Calculated density and mean nearest-neighbour distance of crystals that contain zirconium

For 10 crystals that contain zirconium, the table gives the density and mean nearest-neighbour distance as calculated with optB88-vdW. The calculations were run in CP2K. The mean atomic mass in the table is not a result of the calculations. It follows directly from the chemical formula.

```
crystal	structure	mean atomic mass (u)	density (g/cm³)	mean nearest-neighbour distance (Å)
ZrHf3O8	Amm2	63	9.4	2.0594
Zr3HfN4	Cmmm	64	8.8	2.2655
ZrPdSn	half-Heusler	105	7.9	2.7828
Zr2C	CdI2 type	65	6.2	2.3015
ZrTiC2	Pmmn	41	5.9	2.2319
ZrI4	P2/c	120	4.7	2.7985
ZrHfBr8	P2	91	4.7	2.5532
CaZrO3	cubic perovskite	36	4.2	2.2400
ZrHfBr4Cl4	P2	73	4.1	2.4737
Mg4ZrN4	P-43m	27	3.3	2.1332
```

The mean nearest-neighbour distance ranges from 2.0594 Å for ZrHf3O8 to 2.7985 Å for ZrI4. The mean nearest-neighbour distance mostly follows the mean atomic mass, so that a higher mean atomic mass tends to come with a larger mean nearest-neighbour distance. CaZrO3 and ZrHf3O8 are one counterexample. The mean atomic mass of ZrHf3O8 (63 u) is higher than that of CaZrO3 (36 u), but the mean nearest-neighbour distance of ZrHf3O8 (2.0594 Å) is smaller than that of CaZrO3 (2.2400 Å).